We calculated the density of states near the Fermi level, mean nearest-neighbour distance and surface energy of 9 films that contain tantalum with PBE in GPAW 26.7.0. The table collects the results.

| crystal | crystal structure | film | DOS within 0.2 eV of the Fermi level (states/eV per atom) | mean nearest-neighbour distance (Å) | surface energy (J/m²) |
|---|---|---|---|---|---|
| TaWMo(11-20) | P3m1 | 6.8 Å | 1.00 | 2.7144 | 3.0 |
| Ta2VSi6(001) | C222 | 13.0 Å | 0.73 | 2.5467 | 2.3 |
| TiTaSi2(010) | Immm | 9.1 Å | 0.64 | 2.5892 | 1.4 |
| TaV(100) | Cmmm | 4.8 Å | 0.98 | 2.5980 | 2.4 |
| TaW(010) | Cmmm | 13.8 Å | 0.87 | 2.7639 | 2.7 |
| Ta4C5(001) | I4/m | 6.6 Å | 0.30 | 2.1324 | 1.5 |
| TiTa2C3(10-10) | P-3m1 | 10.9 Å | 0.31 | 2.0899 | 3.7 |
| TaNbSi(11-20) | P3m1 | 6.7 Å | 0.69 | 2.5096 | 1.3 |
| TaFeN2(11-20) | P-6m2 | 4.4 Å | 0.60 | 2.0075 | 1.9 |

Where the density of states near the Fermi level is higher, the mean nearest-neighbour distance is mostly larger as well. One exception is TaFeN2(11-20), whose density of states near the Fermi level (0.60 states/eV per atom) is higher than that of Ta4C5(001) (0.30 states/eV per atom) while its mean nearest-neighbour distance (2.0075 Å) is smaller than that of Ta4C5(001) (2.1324 Å). In the table, the largest mean nearest-neighbour distance belongs to TaW(010) (2.7639 Å) and the smallest mean nearest-neighbour distance to TaFeN2(11-20) (2.0075 Å).